Calculated densities of states near the Fermi level across crystals of space group R-3m

For 10 crystals of space group R-3m, the table gives the densities of states near the Fermi level that the unnamed code yields at the r2SCAN level. The crystal structures stem from an earlier PBE relaxation. The column for mean atomic mass follows directly from each formula and involves no calculation of the crystal.

```
crystal    DOS within 0.2 eV of the Fermi level (states/eV per atom)  mean atomic mass (u)
Ni4Pd                                                           1.25                 68.24
AlAgTe2                                                         0.26                 97.51
Ag3Au3Sn2                                                       0.24                143.99
Cu3Pd3Sn2                                                       0.32                 93.41
Ti4NbN5                                                         0.40                 35.44
Ga3Ge2                                                          0.40                 70.89
CuAu4                                                           0.27                170.29
Cu5Pt2                                                          0.36                101.13
TaNb4N5                                                         0.46                 62.26
Ni3Cu3Sn2                                                       0.42                 75.52
```

The table places Ni4Pd at the top in density of states near the Fermi level, with 1.25 states/eV per atom, and Ag3Au3Sn2 at the bottom, with 0.24 states/eV per atom. Where the mean atomic mass is higher, the density of states near the Fermi level is usually lower. Ni4Pd and Ti4NbN5 run against this tendency: Ni4Pd has the higher mean atomic mass of the two (68.24 u against 35.44 u), yet its density of states near the Fermi level, 1.25 states/eV per atom, is higher than that of Ti4NbN5, 0.40 states/eV per atom.